In the table, 9 molybdenum-doped crystals are given with their substitution energy and density of states near the Fermi level, which were obtained from PBEsol calculations in the unnamed code.

| crystal | crystal structure | defect | substitution energy (eV) | DOS within 0.4 eV of the Fermi level (states/eV per atom) |
|---|---|---|---|---|
| NbB2 | P6/mmm | Mo-doped, cell of 24 atoms | 1.307 | 0.3 |
| ZrHfTi2N4 | C2/m | Mo-doped, cell of 32 atoms | 2.813 | 0.4 |
| Ti3In3Ir2 | P-62m | Mo-doped, cell of 24 atoms | 1.637 | 0.5 |
| NbIr | P4/mmm | Mo-doped, cell of 32 atoms | 0.253 | 0.8 |
| Au5Sn | R32 | Mo-doped, cell of 24 atoms | 1.817 | 0.4 |
| Hf2TiVSi4 | Pm | Mo-doped, cell of 32 atoms | 0.206 | 0.5 |
| Fe2Co3Ni3 | P-4m2 | Mo-doped, cell of 32 atoms | 0.230 | 0.9 |
| HfWN2 | P-6m2 | Mo-doped, cell of 36 atoms | −0.090 | 0.2 |
| Ti4NbRu5 | P4/m | Mo-doped, cell of 30 atoms | 2.328 | 0.6 |

No clear relation between substitution energy and density of states near the Fermi level is seen in this table. Averaged over the 4 crystals that contain titanium, the substitution energy is 1.746 eV. For the remaining crystals, the average is 0.703 eV. The highest substitution energy in the table is found for Mo-doped ZrHfTi2N4 (2.813 eV), the lowest for Mo-doped HfWN2 (−0.090 eV). Defect energies are for neutral defects, with atoms exchanged with the pure elements.